Comparing band gaps across crystals of two elements

We use VASP with rMGGAC to calculate the band gaps of 16 crystals of two elements. The table shows the results. We first relax all structures with r2SCAN and then carry out the calculations on them. We do not calculate the mean atomic mass. We take it from the formula of each crystal.

```
crystal               mean atomic mass (u)  band gap (eV)
CaO (rock salt)                         28           4.49
Ta2O5 (C2/c)                            63           3.74
GeC (wurtzite)                          42           3.00
SiC (wurtzite)                          20           2.95
ZnSe (wurtzite)                         72           2.74
Y2S3 (P-3m1)                            55           2.51
SnO2 (rutile)                           50           2.27
AlAs (zinc blende)                      51           2.25
CdTe (zinc blende)                     120           2.10
SiGe (zinc blende)                      50           1.10
SiGe5 (P3m1)                            65           1.05
Mg2Ge (antifluorite)                    40           0.78
ZnSe (NiAs type)                        72           0.57
VO2 (rutile)                            28           0.00
TaP (I4_1md)                           106           0.00
MnO (rock salt)                         35           0.00
```

Sorting the crystals by band gap does not bring the mean atomic mass into any clear order.